We ran rev-vdW-DF2 calculations in VASP for 10 gallium-doped crystals, and the table shows the resulting change in volume per atom and distance to the site's neighbours.

<table>
<tr><th>crystal</th><th>crystal structure</th><th>defect</th><th>change in volume (%)</th><th>mean distance to neighbours (Å)</th></tr>
<tr><td>TiPtSe2S2</td><td>P-3m1</td><td>Ga-doped, cell of 24 atoms</td><td>-0.9</td><td>2.46</td></tr>
<tr><td>HgS</td><td>P3_221</td><td>Ga-doped, cell of 24 atoms</td><td>-3.7</td><td>2.30</td></tr>
<tr><td>GeBi2Te4</td><td>R-3m</td><td>Ga-doped, cell of 28 atoms</td><td>-0.6</td><td>3.02</td></tr>
<tr><td>MgIn2Se4</td><td>R-3m</td><td>Ga-doped, cell of 28 atoms</td><td>0.5</td><td>2.71</td></tr>
<tr><td>ScGe2SbTe5</td><td>P3m1</td><td>Ga-doped, cell of 36 atoms</td><td>-0.3</td><td>3.02</td></tr>
<tr><td>CdCl2</td><td>R-3m</td><td>Ga-doped, cell of 36 atoms</td><td>-0.2</td><td>2.64</td></tr>
<tr><td>CdPb2I6</td><td>P3m1</td><td>Ga-doped, cell of 36 atoms</td><td>-1.4</td><td>3.04</td></tr>
<tr><td>PtGeSb2Te5</td><td>P3m1</td><td>Ga-doped, cell of 36 atoms</td><td>0.2</td><td>3.01</td></tr>
<tr><td>ZnCdHgS3</td><td>C2</td><td>Ga-doped, cell of 24 atoms</td><td>-0.4</td><td>2.34</td></tr>
<tr><td>TaMoO4</td><td>P-6m2</td><td>Ga-doped, cell of 24 atoms</td><td>0.2</td><td>2.08</td></tr>
</table>

Among the crystals in the table, Ga-doped MgIn2Se4 has the largest change in volume per atom at 0.5 %, and Ga-doped HgS has the smallest at -3.7 %. We see no clear connection between distance to the site's neighbours and change in volume per atom across these crystals. Grouping the rows helps here: the crystals that contain sulfur, 3 in all, have a mean change in volume per atom of -1.7 %, and the others have a mean of -0.2 %.